### Crystals that contain copper: computed maximum zone-centre phonon frequency without LO shift and elastic constant C11

Here are 21 crystals that contain copper. For each one we give the maximum zone-centre phonon frequency without LO shift and elastic constant C11, calculated with PET-OMat-S in UPET.

| crystal | structure | max. phonon at Γ, no LO shift (cm⁻¹) | C11 (GPa) |
|---|---|---|---|
| RbAlCuN2 | P-4m2 | 578 | 132 |
| LiCu2 | CdI2 type | 410 | 150 |
| Al6CuRu | P-6m2 | 371 | 158 |
| V2CuAuSe4 | P-6m2 | 359 | 83 |
| LiInCuAu | F-43m | 347 | 86 |
| Mn4AlCuSe8 | F-43m | 321 | 81 |
| AlCoCu2 | R-3m | 319 | 204 |
| AlCoCu | I4mm | 312 | 201 |
| CuSbS2 | R3m | 298 | 38 |
| NiCu3Pt | P3m1 | 273 | 180 |
| FeCo2Cu | P4/mmm | 273 | 241 |
| CuPtIrRu | P4mm | 233 | 455 |
| NiCu2Ag | P4/mmm | 232 | 177 |
| CoCuW2 | P4/mmm | 225 | 438 |
| Ga6CuRu | P-6m2 | 219 | 84 |
| CuPtSn2 | P-3m1 | 217 | 115 |
| NiCuRhRu | F-43m | 215 | 144 |
| InNiCu2 | F-43m | 206 | 126 |
| NiCu2Sn | F-43m | 200 | 134 |
| Ga6CuPt | P-6m2 | 179 | 48 |
| CuAg3 | I4/mmm | 172 | 103 |

There is no clear link between the elastic constant C11 and the maximum zone-centre phonon frequency without LO shift here. RbAlCuN2 has the highest maximum zone-centre phonon frequency without LO shift in the table, at 578 cm⁻¹. CuAg3 has the lowest maximum zone-centre phonon frequency without LO shift, at 172 cm⁻¹.